## The Young's modulus, elastic constant C13, volume per atom and elastic constant C33 of crystals of space group R3m

For 12 crystals of space group R3m, the Young's modulus, elastic constant C13, volume per atom and elastic constant C33 were calculated with SevenNet-0, using SevenNet 0.13.0, and are collected in the table below.

| crystal | Young's modulus (GPa) | C13 (GPa) | volume per atom (Å³) | C33 (GPa) |
|---|---|---|---|---|
| Li2Cd2PN | 32 | 45 | 16.118 | 104 |
| Pb2ClF3 | 35 | 23 | 21.733 | 51 |
| Sc2Al2SiC2 | 49 | 77 | 16.061 | 227 |
| Zn2Cd2SeS3 | 52 | 39 | 23.998 | 100 |
| AlGa2In2As5 | 56 | 32 | 26.055 | 88 |
| GaIn4AsP4 | 62 | 33 | 25.859 | 90 |
| Sc2Cd3O6 | 76 | 86 | 14.862 | 183 |
| Al7As6P | 92 | 43 | 23.089 | 128 |
| Ti2FeCoSb2 | 108 | 90 | 17.104 | 157 |
| Zn3AlGaO6 | 122 | 103 | 11.241 | 275 |
| YAlO3 | 181 | 140 | 12.133 | 274 |
| ScAlO3 | 230 | 133 | 10.643 | 297 |

No crystal in the table has a volume per atom above that of AlGa2In2As5, which is 26.055 Å³, and none has one below that of ScAlO3, which is 10.643 Å³. As a tendency, a larger volume per atom goes with a lower elastic constant C33. A few crystals may depart from it.

An exception can be seen in Zn2Cd2SeS3 and Pb2ClF3. With a volume per atom of 23.998 Å³ against 21.733 Å³, Zn2Cd2SeS3 has the larger volume per atom, and still its elastic constant C33 is higher: 100 GPa against 51 GPa for Pb2ClF3. Li2Cd2PN and Sc2Al2SiC2 almost share a volume per atom (16.118 Å³, 16.061 Å³), while their elastic constant C33 values, 104 GPa and 227 GPa, lie clearly apart.